## Calculation of minimum optical phonon frequency and density for crystals of two elements

The minimum optical phonon frequency and density of 10 crystals of two elements were obtained from LDA calculations performed with CP2K 2026.2 and are collected in the table.

\begin{tabular}{lrrr}
\hline
crystal & structure & min. optical phonon at Γ (cm⁻¹) & density (g/cm³) \\
\hline
HgSb3 & Cu3Au type & -64.3 & 9.126 \\
HgO2 & Pa-3 & 32.1 & 9.657 \\
Bi2Se3 & R-3m & 46.1 & 7.983 \\
InSe & C2/m & 48.1 & 6.450 \\
Si3Ge5 & P3m1 & 56.9 & 4.447 \\
Si5Sn3 & P-4m2 & 65.5 & 4.267 \\
SiGe2 & Imm2 & 89.6 & 4.571 \\
NiS & NiAs type & 91.5 & 6.109 \\
CuS2 & R-3m & 140.2 & 4.627 \\
SiC & Pmma & 250.0 & 3.200 \\
\hline
\end{tabular}

The minimum optical phonon frequency and the density are found to change in opposite directions in most cases. NiS goes against this: its minimum optical phonon frequency is higher than that of Si3Ge5 (91.5 cm⁻¹ against 56.9 cm⁻¹), yet its density is higher (6.109 g/cm³ against 4.447 g/cm³). For CuS2 relative to Si5Sn3, too, the tendency is not observed. With 140.2 cm⁻¹ against 65.5 cm⁻¹, the minimum optical phonon frequency of CuS2 is higher, whereas its density of 4.627 g/cm³ is higher than the value of 4.267 g/cm³ found for Si5Sn3. The extremes of the density are given by HgO2 with 9.657 g/cm³ at the upper end and by SiC with 3.200 g/cm³ at the lower end.

In the table, imaginary phonon frequencies are given as negative values. Where such values occur, the structure is not stable in this form.